**Band gap and effective electron mass of crystals of 5 elements**

Here are 13 crystals of 5 elements. The columns show band gap and effective electron mass. These are calculated values. The method is mBJ, and the program is VASP. Before these calculations, the structures were relaxed. The method for that step was PBE. The mean atomic mass is known from the formula alone. The calculations do not produce it.

| crystal | structure | band gap (eV) | mean atomic mass (u) | electron mass (mₑ) |
|---|---|---|---|---|
| HfSi3GeSnN8 | Pm | 3.0 | 40.44 | 0.44 |
| Al4GaIn3As2P6 | Cm | 1.8 | 53.61 | 0.22 |
| ZnAgP2HO7 | P-1 | 4.4 | 29.02 | 0.54 |
| Zn2Cd2GeSnO8 | Pmm2 | 2.2 | 48.21 | 0.31 |
| BaSrZrTiO6 | Pmmm | 3.2 | 46.00 | 0.83 |
| RbHf2AlS4O2 | Cmmm | 1.4 | 62.97 | 0.35 |
| Sr4MgZnB4O12 | C2/m | 6.2 | 30.70 | 0.54 |
| Mg2ZnHgTe3Se | Aem2 | 1.7 | 97.04 | 0.19 |
| RbHg2BO3F2 | R32 | 3.0 | 64.83 | 0.77 |
| Hf3Si2Ge2SnO16 | Pmm2 | 3.3 | 46.32 | 0.44 |
| Mg3Zn3Hg2Se4S4 | P1 | 2.2 | 69.65 | 0.25 |
| BaSrTiSnO6 | F-43m | 3.3 | 48.75 | 0.47 |
| ZrSi2GeSn2N8 | Pm | 2.2 | 40.68 | 0.38 |

Compare the effective electron mass with the band gap. Crystals with a larger effective electron mass mostly have a larger band gap too. This is a tendency, not a rule. Not every pair fits. RbHg2BO3F2 has the larger effective electron mass, 0.77 mₑ compared with 0.44 mₑ for Hf3Si2Ge2SnO16. Its band gap, 3.0 eV, is smaller than the 3.3 eV of Hf3Si2Ge2SnO16.

Group the crystals by whether they contain oxygen. The 8 that do average 0.53 mₑ in effective electron mass. The others average 0.30 mₑ. The top value of the effective electron mass belongs to BaSrZrTiO6: 0.83 mₑ. The bottom value belongs to Mg2ZnHgTe3Se: 0.19 mₑ. Some crystals in this list exist only on paper. Whether the others can all be made is not shown by these calculations.